We calculated the electron affinity, ionisation energy and interlayer binding energy of 8 sheets that contain selenium with r2SCAN+D3(BJ), using GPAW 26.7.0, and the results are collected in the following table.

```
crystal	form	electron affinity (eV)	ionisation energy (eV)	binding energy of the two layers (J/m²)
SnSe2	parallel, Se over Sn	5.4	6.306	0.26
HfSeS	turned 180°, Se over Hf	5.0	6.100	0.29
Al2SeS	parallel, Se over S	4.0	6.078	0.16
Bi2TeSe2	turned 180°, Se over Se	4.7	5.965	0.17
GaSe	turned 180°, Se over Se	3.6	5.867	0.16
GeSe2	turned 180°, Se over a deeper Se	5.8	5.857	0.30
Sb2TeSe2	turned 180°, Se over Se	4.6	5.481	0.18
HfTeSe	turned 180°, Se over Te	4.8	4.941	0.20
```

Averaged over the 3 crystals that contain tellurium, the interlayer binding energy is 0.18 J/m², and over the others 0.23 J/m². In general, a higher interlayer binding energy is accompanied by a larger electron affinity. Not all crystals follow this pattern. The interlayer binding energy is higher for HfSeS (0.29 J/m²) than for SnSe2 (0.26 J/m²), whereas the electron affinity of HfSeS (5.0 eV) is smaller than that of SnSe2 (5.4 eV).